Crystals of four elements and their longitudinal speed of sound and minimum optical phonon frequency

Each of the 11 crystals of four elements below appears with its longitudinal speed of sound and minimum optical phonon frequency, computed with SevenNet-0+D3(BJ) in SevenNet.

| crystal | longitudinal speed of sound (km/s) | min. optical phonon at Γ (cm⁻¹) |
|---|---|---|
| Si4SN4O (Cm) | 8.67 | 117 |
| YSc4GaN6 (Cm) | 8.31 | 87 |
| Sc2AsPO8 (I-4m2) | 7.81 | 99 |
| Sr2ZrTiO6 (Amm2) | 6.16 | 63 |
| Mg2Zn2CdO5 (R3m) | 5.81 | 42 |
| Ba2TiPbO6 (P4/mmm) | 5.72 | -307 |
| GaInCu2O4 (Pmma) | 5.55 | 32 |
| In2Cd3GeO8 (Cm) | 4.71 | 42 |
| Sc2Sb2Te5Se (R3m) | 3.15 | 16 |
| MgCd2HgTe4 (Pm) | 2.92 | 21 |
| KNa4AuSb2 (R-3m) | 2.66 | 29 |

On the whole, the minimum optical phonon frequency follows the longitudinal speed of sound, with a higher longitudinal speed of sound usually accompanied by a higher minimum optical phonon frequency. One case against the tendency: Ba2TiPbO6, with a higher longitudinal speed of sound than KNa4AuSb2 (5.72 km/s against 2.66 km/s), has a minimum optical phonon frequency of -307 cm⁻¹, which is lower than the 29 cm⁻¹ of KNa4AuSb2. The 7 crystals that contain oxygen have a mean longitudinal speed of sound of 6.35 km/s, while the others average 4.26 km/s. For longitudinal speed of sound, the extremes are Si4SN4O with 8.67 km/s and KNa4AuSb2 with 2.66 km/s. Negative entries in this table stand for imaginary frequencies. A structure with such a mode is not stable in the form shown.